# Films that contain chromium: calculated maximum atomic spin moment and work function

Below are 9 films that contain chromium. Their maximum atomic spin moment and work function come from LDA calculations carried out in CP2K. Each crystal structure had been relaxed with PBEsol beforehand.

| crystal | crystal structure | film | max. spin moment of an atom (μB) | work function (eV) |
|---|---|---|---|---|
| CrO2(100) | P4_2/mnm | 8.8 Å | 2.3 | 6.246 |
| CrCuS2(11-20) | R3m | 5.2 Å | 3.4 | 5.032 |
| CrSb(10-10) | NiAs type | 3.4 Å | 3.6 | 4.911 |
| CrB(001) | Cmcm | 4.3 Å | 1.3 | 4.758 |
| CrMoSi2(001) | P2_1 | 4.7 Å | 0.1 | 4.520 |
| Cr2SbAs(100) | Pmn2_1 | 5.5 Å | 3.6 | 4.508 |
| Cr2SbTe(11-20) | P-6m2 | 6.0 Å | 3.8 | 4.469 |
| CrSn2(0001) | P6_422 | 9.9 Å | 3.9 | 4.378 |
| CrTe(11-20) | NiAs type | 4.0 Å | 3.8 | 4.260 |

CrSn2(0001) has the largest maximum atomic spin moment in the table, 3.9 μB, and CrMoSi2(001) the smallest, 0.1 μB. Comparing any two crystals, the one with the larger work function usually has the smaller maximum atomic spin moment. For CrCuS2(11-20) and CrMoSi2(001), the work function is 5.032 eV and 4.520 eV, and the maximum atomic spin moment is 3.4 μB and 0.1 μB. Here the crystal with the larger work function has the larger maximum atomic spin moment, against the tendency. With work functions of 4.520 eV and 4.508 eV, CrMoSi2(001) and Cr2SbAs(100) are almost equal in this respect. Their maximum atomic spin moments, 0.1 μB and 3.6 μB, are not. Of the crystals listed, 3 contain antimony. Their mean maximum atomic spin moment is 3.7 μB, compared with 2.5 μB for the others.